## Young's modulus, elastic constant C13 and elastic constant C12 of crystals of space group I-42d

The following table gives calculated Young's modulus, elastic constant C13 and elastic constant C12 for 9 crystals of space group I-42d. The calculations used PET-MAD-S 1.6 and were carried out with UPET 0.3.1.

| crystal | Young's modulus (GPa) | C13 (GPa) | C12 (GPa) |
|---|---|---|---|
| ZnSiSb2 | 78 | 42.0 | 41.74 |
| BeGeAs2 | 123 | 45.2 | 45.31 |
| GaAgSe2 | 47 | 45.3 | 47.72 |
| Cu2TeS | 27 | 72.3 | 77.23 |
| CdPbP2 | 60 | 47.5 | 47.46 |
| NaSbN2 | 87 | 59.6 | 30.47 |
| AgBO2 | 225 | 154.2 | 120.31 |
| Hf2GeN4 | 253 | 100.1 | 148.20 |
| GaCuS2 | 87 | 65.8 | 64.58 |

Values of the elastic constant C12 lie between 30.47 GPa, for NaSbN2, and 148.20 GPa, for Hf2GeN4. In general, a higher elastic constant C12 is accompanied by a higher elastic constant C13, with some exceptions. BeGeAs2 and NaSbN2 run against the tendency: with an elastic constant C12 of 45.31 GPa against 30.47 GPa, BeGeAs2 has the higher elastic constant C12, whereas its elastic constant C13, 45.2 GPa against 59.6 GPa, is lower.